## Exercise: maximum zone-centre phonon frequencies without LO shift for a set of crystals of space group P4/mmm

For this exercise, the maximum zone-centre phonon frequencies without LO shift of 13 crystals of space group P4/mmm were calculated with PET-OMAD-S, using UPET, and collected in the table below. The column for mean atomic mass did not come from the calculations. It was worked out from the formula.

| crystal | mean atomic mass (u) | max. phonon at Γ, no LO shift (cm⁻¹) |
|---|---|---|
| Tl2IBr | 153.89 | 64.66 |
| Cs2AgBiI6 | 134.41 | 112.26 |
| CsRbIBr | 106.30 | 81.59 |
| NaLiSc2Te4 | 78.78 | 261.88 |
| Sr2AgCBr | 75.01 | 655.94 |
| TiTaAl5W | 68.45 | 332.82 |
| SrMgSe2 | 67.47 | 208.27 |
| Cu6AsP | 60.90 | 227.62 |
| Sr6CSN2 | 59.78 | 486.92 |
| Co2RuSi3 | 50.53 | 446.71 |
| SrTi2PbO6 | 48.65 | 769.69 |
| CaMg2SbN | 44.89 | 422.15 |
| SiH2Se | 27.27 | 1441.42 |

The highest maximum zone-centre phonon frequency without LO shift in the table belonged to SiH2Se, at 1441.42 cm⁻¹, while Tl2IBr had the lowest maximum zone-centre phonon frequency without LO shift, at 64.66 cm⁻¹. On the whole, the maximum zone-centre phonon frequency without LO shift was lower where the mean atomic mass was higher. One exception was Sr2AgCBr. Its mean atomic mass of 75.01 u was higher than the 60.90 u of Cu6AsP, but its maximum zone-centre phonon frequency without LO shift of 655.94 cm⁻¹ was higher than the 227.62 cm⁻¹ of Cu6AsP. Taking only the 3 crystals that contain iodine, we obtained a mean maximum zone-centre phonon frequency without LO shift of 86.17 cm⁻¹, compared with 525.34 cm⁻¹ for all others.